**Films with (110) faces that contain gold: calculated work function and density of states near the Fermi level**

For each of 7 films with (110) faces that contain gold, the work function and density of states near the Fermi level were calculated using HSE06 as implemented in the unnamed code, and the results are collected in the following table. The atomic positions and cell parameters used were those obtained from a previous r2SCAN relaxation.

| crystal | crystal structure | film | work function (eV) | DOS within 0.2 eV of the Fermi level (states/eV per atom) |
|---|---|---|---|---|
| Ta8Au(110) | I4/mmm | 13.6 Å | 4.820 | 0.783 |
| V8Au(110) | I4/mmm | 6.3 Å | 4.648 | 0.832 |
| Nb8Au(110) | I4/mmm | 6.8 Å | 4.508 | 0.888 |
| InAu3Sb2(110) | I4/mmm | 5.6 Å | 4.489 | 0.485 |
| Ag8Au(110) | I4/mmm | 12.2 Å | 4.120 | 0.259 |
| Zr4AgAu(110) | P4/mmm | 4.6 Å | 4.013 | 0.948 |
| Sc3AuRu2(110) | P4/mmm | 9.2 Å | 3.968 | 0.495 |

The work function ranges from 3.968 eV for Sc3AuRu2(110) to 4.820 eV for Ta8Au(110). Within this set, the work function shows no systematic dependence on the density of states near the Fermi level.